For 10 crystals that contain carbon, the densities were calculated with r2SCAN, using VASP, and are collected in the table that follows. Unlike the other columns, the mean atomic mass is not calculated but obtained from the formula of each crystal.

| crystal | structure | mean atomic mass (u) | density (g/cm³) |
|---|---|---|---|
| Cd3C | Cu3Au type | 87.3 | 8.3 |
| Ti3C2 | P-6m2 | 33.5 | 4.1 |
| CeCr2Si2C | P4/mmm | 52.0 | 6.1 |
| Mo3C2 | P-3m1 | 62.4 | 8.9 |
| Mo2C | Pbcn | 68.0 | 9.1 |
| Os2C3 | P-3m1 | 83.3 | 13.2 |
| CoC | rock salt | 35.5 | 7.4 |
| SiC | Cmm2 | 20.0 | 3.2 |
| Sn3C | R3m | 92.0 | 6.2 |
| Ta3C2 | P-3m1 | 113.4 | 14.7 |

Of the crystals in the table, Ta3C2 has the highest density, at 14.7 g/cm³, and SiC the lowest, at 3.2 g/cm³. On the whole, crystals with a higher density also have a higher mean atomic mass. One exception is Mo3C2. Its density of 8.9 g/cm³ exceeds the 6.2 g/cm³ of Sn3C, while its mean atomic mass, at 62.4 u, is lower than that of Sn3C, at 92.0 u. One might expect Sn3C, with its heavier atoms, to be the denser of the two. It is not, because each atom takes up more room: 24.8 Å³ as against 11.6 Å³ for Mo3C2. As density equals mean atomic mass divided by volume per atom, this is the whole explanation. The crystals CeCr2Si2C and Sn3C have nearly the same density (6.1 g/cm³ and 6.2 g/cm³) but clearly different mean atomic masses (52.0 u and 92.0 u).